The band gaps given here for 13 crystals that contain oxygen were obtained by calculation, with LAK as the method and VASP as the code. The structures used here were relaxed beforehand with PBE, a separate method from the one used for the properties. Unlike the other columns, the mean atomic mass comes from the formula of each crystal rather than from the calculations.

| crystal | mean atomic mass (u) | band gap (eV) |
|---|---|---|
| Ca2TiNbO6 (P4/mmm) | 32 | 0.00 |
| Zr2NbO6 (P-3m1) | 41 | 0.00 |
| MoTe2O9 (P-3m1) | 41 | 0.96 |
| ZrHfTi2O8 (C222) | 41 | 2.75 |
| Ga2O3 (Ia-3) | 37 | 3.09 |
| HfSiO4 (P-4m2) | 45 | 3.18 |
| TiZn2GeO6 (R3) | 35 | 3.25 |
| Y3NbO7 (Cmmm) | 43 | 3.25 |
| LuTaO4 (I-4m2) | 70 | 3.27 |
| ZrTiZn2O6 (R-3) | 37 | 3.65 |
| Sr2HfO4 (Pbam) | 60 | 3.99 |
| HfO2 (rutile) | 70 | 4.57 |
| SiGeO4 (P2_1) | 27 | 4.70 |

The values for mean atomic mass and band gap appear unrelated in this table. The 3 crystals that contain niobium have a mean band gap of 1.08 eV, while the remaining crystals average 3.34 eV.